Table of net spin moments per atom for crystals that contain vanadium

The net spin moments per atom shown here for 12 crystals that contain vanadium are calculated values. VASP was used, with HSE06 as the method. The calculations were done on structures that had previously been relaxed with r2SCAN. Mean atomic masses are taken from the formulas and are not results of the calculations.

| crystal | structure | net moment per atom (μB) | mean atomic mass (u) |
|---|---|---|---|
| HfVW2O8 | P-4m2 | 0.097 | 60.43 |
| Hf2TaVO8 | Cmm2 | 0.167 | 59.74 |
| Zr2V2SeS7 | Cm | 0.167 | 48.98 |
| VCdO3 | I4/mcm | 0.200 | 42.27 |
| V3WO8 | C2/m | 0.417 | 38.72 |
| HfTi2VO8 | C222 | 0.083 | 37.76 |
| ScNb2VO8 | C222 | 0.167 | 34.14 |
| TiNbV2O8 | P2/m | 0.250 | 30.89 |
| V2O3 | R-3c | 0.800 | 29.98 |
| VO2 | Pbcn | 0.333 | 27.65 |
| VO2 | P4_2/mnm | 0.333 | 27.65 |
| NaVMnF6 | P4_2nm | 0.778 | 26.98 |

For V2O3, a net spin moment per atom of 0.800 μB is calculated, which is the largest in the table. The smallest net spin moment per atom is that of HfTi2VO8, 0.083 μB. A tendency can be seen for the net spin moment per atom to be smaller in crystals whose mean atomic mass is higher. This does not hold for every pair. Hf2TaVO8 has a higher mean atomic mass than HfTi2VO8 (59.74 u against 37.76 u), but a larger net spin moment per atom (0.167 μB against 0.083 μB). A mean net spin moment per atom of 0.116 μB is found for the 3 crystals that contain hafnium, compared with 0.383 μB for the rest.